**Computed band gaps for crystals of space group Pnma**

For 6 crystals of space group Pnma, we calculated the band gaps. The calculations used r2SCAN and were carried out in the unnamed code. The crystal structures were relaxed beforehand with rVV10. Unlike the other columns, the mean atomic mass is not a calculated value. It is read off the formula.

```
crystal  mean atomic mass (u)  band gap (eV)
MoO3                    35.99           2.13
GeS                     52.34           1.52
Sn2S3                   66.72           0.71
GeSe                    75.80           1.05
Sb2Se3                  96.09           1.03
WTe2                   146.35           0.00
```

As a rule, the band gap is smaller where the mean atomic mass is higher. GeSe and Sn2S3 break the pattern. The mean atomic mass of GeSe, 75.80 u, is higher than the 66.72 u of Sn2S3. Even so, its band gap is larger: 1.05 eV against 0.71 eV. The band gap spans a range from 0.00 eV for WTe2 to 2.13 eV for MoO3.